**Computed formation energy, maximum atomic spin moment and mean nearest-neighbour distance for crystals that contain lithium**

Below are 7 crystals that contain lithium with their formation energy, maximum atomic spin moment and mean nearest-neighbour distance, calculated with PBEsol using VASP.

```
crystal     structure  formation energy (eV/atom)  max. spin moment of an atom (μB)  mean nearest-neighbour distance (Å)
Li2PrAl2       P4/nmm                     −0.0174                             2.025                               2.7628
Li4In2CoAu        R3m                     −0.2501                             0.427                               2.6404
Li3PdRu3O8       R-3m                     −1.1535                             0.895                               2.0548
RbLiMn3O6          C2                     −1.7039                             3.549                               1.9886
LiMn2O4        spinel                     −1.9468                             2.379                               1.9174
Li2Cr3SO8        R-3m                     −1.7786                             2.656                               1.8797
Li2MnF6          Cmmm                     −2.5854                             2.646                               1.8084
```

- The formation energy mostly goes up with the mean nearest-neighbour distance.
- LiMn2O4 and Li2Cr3SO8 are an exception. LiMn2O4 has a larger mean nearest-neighbour distance than Li2Cr3SO8 (1.9174 Å and 1.8797 Å), but a lower formation energy (−1.9468 eV/atom and −1.7786 eV/atom).
- The mean nearest-neighbour distance is largest for Li2PrAl2 (2.7628 Å) and smallest for Li2MnF6 (1.8084 Å).